The mean nearest-neighbour distance, minimum optical phonon frequency and c-axis lattice thermal conductivity at 300 K given here for 11 crystals that contain arsenic came from r2SCAN calculations run in the unnamed plane-wave code.

```
crystal             mean nearest-neighbour distance (Å)  min. optical phonon at Γ (cm⁻¹)  c-axis lattice thermal conductivity at 300 K (W/(m K))
Al3Ga3AsP5 (P3m1)                                  2.38                               50                                                    31.0
AlGa4As2P3 (R3m)                                   2.38                               51                                                    21.4
Ga6Sb2AsP3 (P3m1)                                  2.42                               36                                                    12.3
Ga6As5P (P3m1)                                     2.43                               41                                                    23.2
GaAs (wurtzite)                                    2.45                               61                                                    37.8
Ga6SbAs4P (P3m1)                                   2.45                               36                                                    15.1
Al6SbAs4P (P3m1)                                   2.46                               42                                                    20.2
Al3GaIn2As6 (P3m1)                                 2.49                               35                                                    10.1
Ga3In2As5 (I-4m2)                                  2.50                               48                                                    13.0
Ga4Sb3As (P3m1)                                    2.58                               40                                                    16.8
Al5Sb4As (R3m)                                     2.61                               41                                                    28.9
```

GaAs came out with the highest c-axis lattice thermal conductivity at 300 K (37.8 W/(m K)), while Al3GaIn2As6 had the lowest (10.1 W/(m K)). In most pairs of crystals, the one with the higher minimum optical phonon frequency also had the higher c-axis lattice thermal conductivity at 300 K.

Not every pair followed it. Ga3In2As5 had a higher minimum optical phonon frequency than Ga6As5P (48 cm⁻¹ against 41 cm⁻¹), but a c-axis lattice thermal conductivity at 300 K of 13.0 W/(m K), which was lower than the 23.2 W/(m K) of Ga6As5P. Another exception was found for AlGa4As2P3, which had a higher minimum optical phonon frequency than Al5Sb4As (51 cm⁻¹ and 41 cm⁻¹) but a c-axis lattice thermal conductivity at 300 K that was lower (21.4 W/(m K) and 28.9 W/(m K)).

Calculations of this kind do not show whether a crystal can be made, and some of the crystals here exist only on paper.